# The band gaps of crystals of three elements

I ran MS2 calculations in GPAW 26.7.0 for 8 crystals of three elements, and the table collects the resulting band gaps. All structures were first relaxed with r2SCAN, and the calculations start from those. The mean atomic mass in the table follows from the formula alone, not from any calculation.

```
crystal	band gap (eV)	mean atomic mass (u)
HfSiO4 (P321)	4.86	45.10
Li6BiSb (P4/mmm)	0.46	46.55
BaTiO3 (P4mm)	2.17	46.64
BaCu2S2 (I4/mmm)	0.55	65.71
TaMoSi2 (R-3m)	0.00	83.27
GaWP (C2)	0.00	94.85
Ta2WN3 (P3)	0.00	97.96
AgAu2Sn (P-6m2)	0.00	155.13
```

The mean atomic mass and the band gap largely move against each other: the higher the one, the smaller the other, as a rule. The rule does not hold for BaTiO3 compared with Li6BiSb. Its mean atomic mass is higher (46.64 u versus 46.55 u), but its band gap is larger (2.17 eV versus 0.46 eV).